### Results of a calculation of volume per atom and density for crystals of the CsCl type

The following table gives calculated values of volume per atom and density for 15 crystals of the CsCl type. The calculations were carried out in VASP 6.6.1 at the AM05 level. The mean atomic mass in the table is not a result of the calculations but follows directly from the chemical formula.

| crystal | volume per atom (Å³) | mean atomic mass (u) | density (g/cm³) |
|---|---|---|---|
| TiPd | 15.33 | 77.1 | 8.358 |
| GaNi | 11.82 | 64.2 | 9.019 |
| AuPd | 15.72 | 151.7 | 16.021 |
| HfOs | 16.61 | 184.4 | 18.426 |
| ZnCu | 12.36 | 64.5 | 8.660 |
| LiAu | 14.55 | 102.0 | 11.633 |
| TiAu | 16.59 | 122.4 | 12.251 |
| HfRu | 16.36 | 139.8 | 14.184 |
| ScAg | 19.44 | 76.4 | 6.526 |
| TiZn | 14.92 | 56.6 | 6.303 |
| RuGe | 13.47 | 86.8 | 10.709 |
| AlRh | 13.09 | 64.9 | 8.237 |
| InIr | 16.49 | 153.5 | 15.455 |
| LiCu | 12.38 | 35.2 | 4.726 |
| VCr | 11.87 | 51.5 | 7.200 |

The calculated volume per atom reaches its largest value for ScAg, namely 19.44 Å³, and its smallest for GaNi, namely 11.82 Å³. As a rule, though not without exceptions, the crystals with a larger volume per atom are also those with a higher mean atomic mass. An exception to the trend appears when ScAg is compared with AuPd. The volume per atom of ScAg, 19.44 Å³, is larger than that of AuPd, 15.72 Å³, and still its mean atomic mass is lower, 76.4 u against 151.7 u. In the results for TiZn and AlRh, the expected ordering is broken once more, as the mean atomic mass of TiZn, 56.6 u, is lower than the 64.9 u of AlRh, even though TiZn has the larger volume per atom, with 14.92 Å³ compared with 13.09 Å³. With volume per atom values of 16.61 Å³ and 16.59 Å³, HfOs and TiAu are nearly equal in this respect, while their mean atomic mass values, 184.4 u and 122.4 u, are clearly apart.